For 14 crystals of space group P6_3mc, the mean nearest-neighbour distance, density and band gap were calculated with vdW-DF-cx using SIESTA 5.4.2, and the results are given below. Unlike the other columns, the mean atomic mass is determined by the composition alone and does not come from the calculations.

\begin{tabular}{lrrrr}
\hline
crystal & mean atomic mass (u) & mean nearest-neighbour distance (Å) & density (g/cm³) & band gap (eV) \\
\hline
MgS & 28 & 2.4759 & 2.00 & 3.427 \\
MoTeSe & 101 & 2.6233 & 7.36 & 0.628 \\
TiSiC2 & 25 & 1.9454 & 3.51 & 1.160 \\
ZrSiC2 & 36 & 1.9875 & 4.44 & 0.813 \\
NbTeSe & 100 & 2.6817 & 6.74 & 0.000 \\
TaCuS2 & 77 & 2.3064 & 7.97 & 0.000 \\
ZnS & 49 & 2.3272 & 4.16 & 2.378 \\
HgS & 116 & 2.5380 & 7.63 & 0.000 \\
GaInBiI & 130 & 2.8578 & 5.87 & 0.000 \\
TaAgS2 & 88 & 2.4529 & 8.27 & 0.000 \\
CdS & 72 & 2.5247 & 4.84 & 1.230 \\
TiSeS & 53 & 2.4651 & 4.29 & 0.000 \\
H4NF & 6 & 1.1623 & 1.02 & 6.365 \\
ZrSeS & 67 & 2.6037 & 4.70 & 0.528 \\
\hline
\end{tabular}

In general, a larger band gap goes with a lower density in this table, although the relation does not hold for every pair. One deviation is found for MoTeSe and TiSeS. The band gap is 0.628 eV for MoTeSe and 0.000 eV for TiSeS, while the density is 7.36 g/cm³ and 4.29 g/cm³, so the density of MoTeSe is higher despite its larger band gap. A steady fall of the band gap is found along the series ZnS 2.378 eV, CdS 1.230 eV, HgS 0.000 eV, in which a single element is replaced by the next one down its group.